### Calculated longitudinal speed of sound, formation energy and volume per atom of crystals of space group P-42m

Listed below are the longitudinal speed of sound, formation energy and volume per atom of 10 crystals of space group P-42m. All values were obtained from calculations with PET-OMAD-S in UPET. Whether each of these crystals can actually be made is not established by such calculations. Some are known only on paper.

```
crystal     longitudinal speed of sound (km/s)  formation energy (eV/atom)  volume per atom (Å³)
Si14GePb                                 6.434                      0.0864                  21.1
AlGa2InSb4                               3.952                     -0.0993                  30.1
In4SbAs2P                                3.939                     -0.1452                  29.0
AlGa2InAs4                               4.552                     -0.2967                  24.1
Cu2HgI4                                  2.350                     -0.3455                  32.2
AlGa2InP4                                5.692                     -0.3770                  21.4
Al2CdTe4                                 3.205                     -0.3897                  31.7
Al4SbAsN2                                5.840                     -0.4691                  16.5
Y6AlInN8                                 5.789                     -1.2894                  16.5
Sc6AlInN8                                7.287                     -1.4529                  13.8
```

A higher longitudinal speed of sound tends to go with a smaller volume per atom in this table. An exception is found in Si14GePb and Y6AlInN8: Si14GePb has the higher longitudinal speed of sound of the two (6.434 km/s against 5.789 km/s), yet its volume per atom is larger than that of Y6AlInN8 (21.1 Å³ against 16.5 Å³).